**Table of minimum direct gaps for crystals that contain lead**

The minimum direct gaps in the following table are calculated values. They were obtained with PBE in SIESTA for 12 crystals that contain lead. The structures used here come from an earlier relaxation with LDA, not with the method of the present calculations. The column with the mean atomic mass was not calculated in the simulations but taken from the formula of each crystal.

| crystal | mean atomic mass (u) | minimum direct gap (eV) |
|---|---|---|
| Si5PbN8 (Pm) | 32.83 | 1.98 |
| SiPbO4 (Pmn2_1) | 49.88 | 0.35 |
| NaZrNbPbO6 (F-43m) | 51.03 | 2.48 |
| HfSiGePbO8 (P-1) | 51.20 | 1.29 |
| BePbS2 (R3m) | 70.08 | 1.00 |
| ZrSnPb2O6 (R3m) | 72.03 | 3.01 |
| MgPbS2 (R3m) | 73.91 | 1.72 |
| W2Pb3O9 (R-3c) | 80.95 | 2.96 |
| ZnPbS2 (R3m) | 84.17 | 1.55 |
| PbSnS2 (R3m) | 97.51 | 1.56 |
| CsPbBr3 (I4/mcm) | 115.96 | 1.57 |
| HgPbS2 (R3m) | 117.98 | 1.29 |

With 3.01 eV, the minimum direct gap of ZrSnPb2O6 is the largest in this table. The minimum direct gap of SiPbO4, 0.35 eV, is the smallest. No clear connection between the minimum direct gap and the mean atomic mass can be seen in this table. Averaged over the 3 crystals that contain silicon, the minimum direct gap comes to 1.21 eV. The other crystals average 1.90 eV.